Computed Debye temperature and mean nearest-neighbour distance for a set of crystals of space group R-3m

The table below collects the Debye temperature and mean nearest-neighbour distance for 10 crystals of space group R-3m. Every value comes from a PBE calculation carried out in the unnamed plane-wave code.

\begin{tabular}{lrr}
\hline
crystal & elastic Debye temperature (K) & mean nearest-neighbour distance (Å) \\
\hline
Si3Ge3N8 & 963.0 & 1.85 \\
Sc4AlN5 & 874.4 & 2.21 \\
Si2Ge3SnN8 & 810.3 & 1.89 \\
Ta2VB6 & 735.9 & 1.96 \\
Sc2CN & 697.6 & 2.28 \\
Y3In2N5 & 480.1 & 2.41 \\
TaW6Mo & 371.0 & 2.76 \\
Sn2SeS3 & 255.1 & 2.63 \\
RbKSn2O3 & 246.0 & 2.36 \\
TlPb & 93.9 & 3.54 \\
\hline
\end{tabular}

Looking at the Debye temperature and the mean nearest-neighbour distance side by side, one tends to fall as the other rises: a higher Debye temperature mostly comes with a smaller mean nearest-neighbour distance. Set against RbKSn2O3, TaW6Mo breaks the pattern: with 371.0 K its Debye temperature is higher than the 246.0 K of RbKSn2O3, but with 2.76 Å its mean nearest-neighbour distance is larger than the 2.36 Å of RbKSn2O3. Among the crystals listed, the largest mean nearest-neighbour distance belongs to TlPb (3.54 Å) and the smallest mean nearest-neighbour distance to Si3Ge3N8 (1.85 Å).